Crystals that contain carbon: density and mean nearest-neighbour distance

The values in this table are density and mean nearest-neighbour distance for 10 crystals that contain carbon, calculated in SIESTA 5.4.2 at the LDA level. The average atomic mass is just a consequence of the composition, so it is not an output of the calculations.

```
crystal    structure  density (g/cm³)  mean nearest-neighbour distance (Å)  mean atomic mass (u)
SnC7              Cm              4.2                                 1.54                 25.35
Ta2WCN2         Amm2             14.7                                 2.05                 97.63
Co2C            Pnnm              8.3                                 1.87                 43.29
Nb3WC4         Pm-3m              9.9                                 2.20                 63.83
TaW2CN2         Amm2             15.9                                 2.17                 98.11
Ti7NbC4          R3m              5.1                                 2.08                 39.67
Si3Ge2C        I-4m2              4.0                                 2.18                 40.25
SiGeSn3C3       P3m1              6.2                                 2.03                 61.61
SiC        NiAs type              4.0                                 2.02                 20.05
TaNbCN        Pmn2_1             11.5                                 2.22                 74.97
```

Splitting the table helps here: the 3 crystals that contain tantalum average 14.0 g/cm³ in density, the others 6.0 g/cm³. In most cases, a crystal whose mean atomic mass is higher also has a density that is higher. Si3Ge2C goes against this. Its mean atomic mass is higher than that of SnC7 (40.25 u against 25.35 u), yet its density is lower (4.0 g/cm³ against 4.2 g/cm³). Although Si3Ge2C has the heavier atoms, it is less dense than SnC7. This comes down to volume. Each atom in Si3Ge2C occupies 16.86 Å³, compared with 10.07 Å³ in SnC7, and the larger volume more than offsets the higher mass.

One thing to be aware of is that LDA tends to underestimate volumes slightly, and so to overestimate densities slightly. One caveat: whether all of these crystals can be made is not something this kind of calculation answers, and some exist only on paper.